The values in the table were not taken from experiment but calculated with AM05 in VASP: they gave the density and volume per atom of 12 crystals that contain carbon. We obtained the mean atomic mass from the formula of each crystal, not from the calculations.

| crystal | density (g/cm³) | mean atomic mass (u) | volume per atom (Å³) |
|---|---|---|---|
| HfC (P6_3mc) | 11.2 | 95.3 | 14.2 |
| SnC (P6_3mc) | 6.8 | 65.4 | 16.0 |
| TaC (WC type) | 14.2 | 96.5 | 11.3 |
| TiC (P6_3mc) | 4.3 | 29.9 | 11.5 |
| NbC (WC type) | 7.6 | 52.5 | 11.5 |
| Zr4CN3 (I4/mmm) | 7.2 | 52.4 | 12.0 |
| ZrC (P6_3mc) | 5.9 | 51.6 | 14.6 |
| WC2 (P6_222) | 13.3 | 69.3 | 8.6 |
| Ti3GeC2 (P6_3/mmc) | 5.5 | 40.0 | 12.0 |
| Si4Ge3C (P-43m) | 4.0 | 42.8 | 17.9 |
| Hf2CN (P4/mmm) | 13.6 | 95.7 | 11.7 |
| HfWC2 (R-3m) | 14.6 | 96.6 | 11.0 |

At one end of the range stood Si4Ge3C, with a volume per atom of 17.9 Å³, the largest volume per atom in the table. At the other end stood WC2, with 8.6 Å³. The table showed a tendency for the density to be lower in crystals whose volume per atom was larger. This did not hold for HfC and TiC. Although the volume per atom was larger for HfC (14.2 Å³) than for TiC (11.5 Å³), the density of HfC (11.2 g/cm³) was higher than that of TiC (4.3 g/cm³). Despite having the larger volume per atom, HfC was the denser crystal. Its atoms averaged 95.3 u, while those of TiC averaged 29.9 u. Density is the mean atomic mass divided by the volume per atom, and here the mass ratio exceeded the volume ratio. Although their volumes per atom were close (11.5 Å³ for NbC, 11.7 Å³ for Hf2CN), the densities differed clearly: 7.6 g/cm³ against 13.6 g/cm³.